Summary of band gaps for crystals of space group Pm

Calculations with HSE06+D3(BJ)-ATM in the unnamed code gave the band gaps listed here for 7 crystals of space group Pm. Structural relaxation had been done separately, with PBE. Unlike the other columns, the mean atomic mass was fixed by the formula alone.

```
crystal	mean atomic mass (u)	band gap (eV)
AlGa4In3N8	47.6	1.7
AlGa4In3P8	56.1	1.9
YAlGa2N4	38.9	2.9
ScAl2InCd2O8	40.5	3.0
AlGaIn2O6	42.2	3.2
ScAlGa2N4	33.4	3.8
Si2GeSnO8	31.3	3.9
```

Crystals with a larger band gap mostly had a lower mean atomic mass. This did not hold for AlGaIn2O6 and YAlGa2N4. AlGaIn2O6 had a larger band gap (3.2 eV, against 2.9 eV for YAlGa2N4), and yet its mean atomic mass was higher: 42.2 u against 38.9 u. Averaged over the 4 crystals that contain indium, the band gap was 2.5 eV, compared with 3.5 eV for the others.